The calculations covered 6 silicon-doped crystals. They were done in CP2K 2026.2 with PBE+D3(BJ). The table records the distance to the site's neighbours, maximum gap near the Fermi level and change in volume per atom for each.

```
crystal      crystal structure                                                             defect  mean distance to neighbours (Å)  max. gap near the Fermi level (eV)  change in volume (%)
AlP                zinc blende                                         Si-doped, cell of 32 atoms                            2.407                                 1.3                  0.83
Ga2In3As2P3                 Cm                                         Si-doped, cell of 30 atoms                            2.503                                 0.3                  0.44
Al3GaIn2N6                P31m                                         Si-doped, cell of 36 atoms                            1.820                                 1.3                  0.20
Al2SbAs                  P-4m2                                         Si-doped, cell of 32 atoms                            2.546                                 0.6                 −0.05
GaAlAs2                  P-4m2  Si-doped, +2% biaxial strain in the (001) plane, cell of 32 atoms                            2.440                                 0.6                 −0.24
Al2GaSb3                  P3m1                                         Si-doped, cell of 24 atoms                            2.441                                 0.7                 −2.26
```

- The distance to the site's neighbours was largest for Si-doped Al2SbAs (2.546 Å) and smallest for Si-doped Al3GaIn2N6 (1.820 Å).
- A larger distance to the site's neighbours generally went with a smaller maximum gap near the Fermi level. This was a tendency, not a strict rule.
- Compare Si-doped Al2SbAs with Si-doped Ga2In3As2P3. The distance to the site's neighbours of Si-doped Al2SbAs was 2.546 Å, that of Si-doped Ga2In3As2P3 was 2.503 Å. The maximum gap near the Fermi level came to 0.6 eV and 0.3 eV. So the maximum gap near the Fermi level of Si-doped Al2SbAs was larger, against the tendency.